**Computed mean nearest-neighbour distance and surface energy for films with (110) faces**

This brief records the mean nearest-neighbour distance and surface energy calculated for 12 films with (110) faces. All values came from PBEsol calculations run in the unnamed plane-wave code.

| crystal | crystal structure | film | mean nearest-neighbour distance (Å) | surface energy (J/m²) |
|---|---|---|---|---|
| KF(110) | rock salt | 9.4 Å | 2.5736 | 0.43 |
| BeSnP2(110) | I-42d | 9.5 Å | 2.2321 | 1.01 |
| YPtSb(110) | half-Heusler | 6.9 Å | 2.7487 | 1.31 |
| Th(110) | fcc | 7.0 Å | 3.3979 | 1.40 |
| NaPN2(110) | I-42d | 8.8 Å | 1.8012 | 1.53 |
| TaVC2(110) | P4/mmm | 6.5 Å | 2.0802 | 1.69 |
| CuPd(110) | CsCl type | 18.8 Å | 2.5558 | 1.75 |
| Zr4AgAu(110) | P4/mmm | 4.6 Å | 2.8282 | 1.75 |
| NbNiSi(110) | half-Heusler | 7.9 Å | 2.3688 | 2.04 |
| V2In(110) | I4/mmm | 6.7 Å | 2.4774 | 2.04 |
| CoCu2(110) | I4/mmm | 8.7 Å | 2.4159 | 2.14 |
| Al2RhOs(110) | Heusler | 4.2 Å | 2.5647 | 2.68 |

No clear relation between the mean nearest-neighbour distance and the surface energy appeared in this table. Of all entries, Th(110) gave the largest mean nearest-neighbour distance (3.3979 Å) and NaPN2(110) the smallest (1.8012 Å). The mean nearest-neighbour distance hardly differed between CuPd(110) (2.5558 Å) and Al2RhOs(110) (2.5647 Å), while the surface energy did: 1.75 J/m² against 2.68 J/m².